**Point defects in crystals that contain cobalt compared by maximum atomic spin moment and distance to the site's neighbours**

The table below lists the maximum atomic spin moment and distance to the site's neighbours of 10 point defects in crystals that contain cobalt, as calculated with PBEsol in the unnamed code.

| crystal | crystal structure | defect | max. spin moment of an atom (μB) | mean distance to neighbours (Å) |
|---|---|---|---|---|
| La2Co3 | Cmce | 5.56% Fe | 1.780 | 2.36 |
| LiCo2 | P6_3/mmc | 4.17% Ni | 1.660 | 2.36 |
| ThCo2Si2 | I4/mmm | As-doped, cell of 25 atoms | 0.603 | 2.40 |
| CoNiB | Ima2 | 25% Mn | 2.250 | 2.46 |
| Co | hcp | 4.17% Zn | 1.635 | 2.48 |
| FeCo2Ge | Heusler | 12.5% Ni | 2.853 | 2.50 |
| AlFeCo2 | Heusler | Cd-doped, cell of 32 atoms | 2.759 | 2.53 |
| Co3W | P6_3/mmc | Pt-doped, cell of 24 atoms | 0.360 | 2.57 |
| CoNiPd2 | Pmm2 | 25% Fe | 2.995 | 2.60 |
| Co3Ag3Sb2 | P4mm | 12.5% Sn | 1.557 | 2.89 |

Of all the crystals listed, CoNiPd2 with 25% Fe has the largest maximum atomic spin moment (2.995 μB) and Pt-doped Co3W the smallest (0.360 μB). The distance to the site's neighbours and the maximum atomic spin moment of these crystals do not appear to be related in any clear way. Co with 4.17% Zn and FeCo2Ge with 12.5% Ni have nearly the same distance to the site's neighbours (2.48 Å and 2.50 Å), but clearly different maximum atomic spin moment (1.635 μB and 2.853 μB).